# Minimum direct gap and electron affinity of films with (001) faces

This entry collects calculated values of the minimum direct gap and electron affinity for 7 films with (001) faces. All calculations were carried out in VASP 6.6.1 at the SCAN level.

| crystal | crystal structure | film | minimum direct gap (eV) | electron affinity (eV) |
|---|---|---|---|---|
| Ge2PbSe3(001) | – | 9 Å, Ge at the surface | 0.7 | 4.64 |
| Mg2PbSe3(001) | – | 9 Å, Mg at the surface | 1.2 | 4.37 |
| Sn2PbSe3(001) | – | 9 Å, Sn at the surface | 0.4 | 3.96 |
| SnSe(001) | rock salt | 9.0 Å | 0.4 | 3.80 |
| PbSe(001) | rock salt | 12.4 Å | 1.2 | 3.40 |
| MgS(001) | rock salt | 10.4 Å | 4.0 | 2.29 |
| MgO(001) | rock salt | 10.6 Å | 4.3 | 1.20 |

Taken as a whole, the data suggest that a larger electron affinity is usually accompanied by a smaller minimum direct gap. The tendency does not hold for Mg2PbSe3(001) and SnSe(001). With an electron affinity of 4.37 eV, Mg2PbSe3(001) exceeds SnSe(001) (3.80 eV) in this respect, but its minimum direct gap of 1.2 eV is larger than that of SnSe(001), which is 0.4 eV.